**A table of densities for crystals of space group I4_1/amd**

For 19 crystals of space group I4_1/amd, the following table gives the densities as calculated with PBEsol in the unnamed code. The mean atomic mass is fixed by the formula, so it is not a calculated result like the rest.

| crystal | density (g/cm³) | mean atomic mass (u) |
|---|---|---|
| Au | 17.57 | 197.0 |
| Ir | 20.37 | 192.2 |
| Re | 19.29 | 186.2 |
| W | 17.90 | 183.8 |
| Sn | 7.34 | 118.7 |
| In | 7.16 | 114.8 |
| Mo | 9.76 | 96.0 |
| As2Te | 6.60 | 92.5 |
| Rb | 1.58 | 85.5 |
| As | 6.42 | 74.9 |
| Ga | 6.30 | 69.7 |
| Ti | 4.78 | 47.9 |
| K | 0.83 | 39.1 |
| CaSi2 | 2.67 | 32.1 |
| Si | 3.11 | 28.1 |
| Al | 2.39 | 27.0 |
| TiO2 | 3.87 | 26.6 |
| ScAlN2 | 4.20 | 25.0 |
| C | 3.56 | 12.0 |

The density ranges from 0.83 g/cm³ for K up to 20.37 g/cm³ for Ir. A higher density mostly goes with a higher mean atomic mass here, although the trend is not strict. ScAlN2 goes against this: its density is higher than that of Rb (4.20 g/cm³ against 1.58 g/cm³), yet its mean atomic mass is lower (25.0 u against 85.5 u). For Rb, the volume per atom is 89.6 Å³, while for ScAlN2 it is 9.9 Å³. That difference explains why Rb is less dense than ScAlN2 despite its heavier atoms, since density is the mean atomic mass divided by the volume per atom.